**Table of band gaps for crystals of space group I-42m that contain sulfur**

For 10 crystals of space group I-42m that contain sulfur, the band gaps were calculated with r2SCAN, using VASP. The results are given in the table below. The geometries used here come from a relaxation carried out beforehand with PBEsol. The column of mean atomic mass requires no calculation, as it is determined by the formula.

| crystal | mean atomic mass (u) | band gap (eV) |
|---|---|---|
| Zr3HfS8 | 59 | 1.2 |
| Cu2HgGeS4 | 66 | 0.3 |
| MnCu2SnS4 | 54 | 0.3 |
| NiCu2SnS4 | 54 | 0.0 |
| Na2CdSnS4 | 51 | 2.5 |
| Cu2ZnSnS4 | 55 | 0.3 |
| Zn2SeS | 60 | 2.3 |
| MnIn2AgS4 | 65 | 0.0 |
| BaSrPb2S6 | 83 | 0.0 |
| Pt4TeS3 | 126 | 0.5 |

Knowing the mean atomic mass of a crystal in this table gives no clear indication of its band gap. The mean band gap is 0.2 eV for the 4 crystals that contain copper and 1.1 eV for the others.